The data set covers 8 crystals of space group Pm. Their formation energy and density are computed values, from PBEsol calculations run in VASP 6.6.1. Please note that the mean atomic mass is fixed by the formula alone and is not one of the calculated quantities.

```
crystal,formation energy (eV/atom),density (g/cm³),mean atomic mass (u)
Al6Sb2As3P,-0.3060,3.7,55.1
Al3Ga2In5As10,-0.2686,5.0,77.2
AlIn2Sb3,-0.0785,5.3,103.7
AlGa7Sb4As4,-0.1959,5.3,81.4
Ti4Nb2C3N3,-1.2651,6.3,37.9
Al5NiCuRu3,-0.6391,7.2,56.0
Ga2In2Bi3Sb,0.0282,8.6,139.7
ZrHfPdSi,-0.7089,9.4,101.1
```

As a rule, though not without exception, a higher mean atomic mass is accompanied by a higher formation energy in this set. ZrHfPdSi and Al6Sb2As3P go against this tendency. The mean atomic mass of ZrHfPdSi is higher (101.1 u compared with 55.1 u), but its formation energy, at -0.7089 eV/atom, is lower than the -0.3060 eV/atom of Al6Sb2As3P.

Not every crystal in this data set has necessarily been made. The calculations do not settle that question, and some entries are purely theoretical.